Each row of the table is one of 11 tellurium vacancies, and the columns give the outward shift of the neighbours, gap between filled and empty levels and maximum shift of a host atom. These values were obtained by calculation with PBEsol in VASP 6.6.1.

| crystal | crystal structure | defect | mean outward shift of neighbours (Å) | gap between filled and empty levels (eV) | max. shift of a host atom (Å) |
|---|---|---|---|---|---|
| MgCdTe2 | P3m1 | Te vacancy (next to 3 Cd and 1 Mg), cell of 35 atoms | -0.20 | 1.22 | 1.4 |
| ZnCdTeSe | P3m1 | Te vacancy, cell of 35 atoms | -0.15 | 1.01 | 1.2 |
| Ge3SnTe2Se2 | Pm | Te vacancy (site 2 of 2), cell of 31 atoms | -0.22 | 0.00 | 1.2 |
| CdTe | zinc blende | Te vacancy, cell of 31 atoms | -0.13 | 1.13 | 0.9 |
| ZnCdTe2 | P-4m2 | Te vacancy, cell of 31 atoms | -0.12 | 1.32 | 0.9 |
| Cd4Te2SeS | Pmm2 | Te vacancy, cell of 31 atoms | -0.14 | 0.94 | 0.8 |
| Te5Se7 | P1 | Te vacancy (site 2 of 5), cell of 35 atoms | 0.21 | 0.22 | 0.6 |
| AgAuTe4 | P2/c | Te vacancy (4-fold site), cell of 23 atoms | 0.09 | 0.00 | 0.3 |
| BiSb3Te6 | – | Te vacancy (site 1 of 6), sheet, cell of 19 atoms | -0.09 | 0.43 | 0.2 |
| Sb4Te5Se | – | Te vacancy (site 2 of 3), sheet, cell of 19 atoms | -0.07 | 0.25 | 0.2 |
| NiTe2 | Pa-3 | Te vacancy, cell of 23 atoms | 0.13 | 0.00 | 0.2 |

If we take only the crystals that contain cadmium, there are 5 of them, and their mean maximum shift of a host atom is 1.0 Å. The remaining ones come to 0.5 Å. A crystal with a larger outward shift of the neighbours will, more often than not, have a smaller maximum shift of a host atom. Not every pair follows this rule. The Te vacancy in Te5Se7 has a larger outward shift of the neighbours than the Te vacancy in BiSb3Te6 (0.21 Å against -0.09 Å), yet its maximum shift of a host atom is larger: 0.6 Å against 0.2 Å.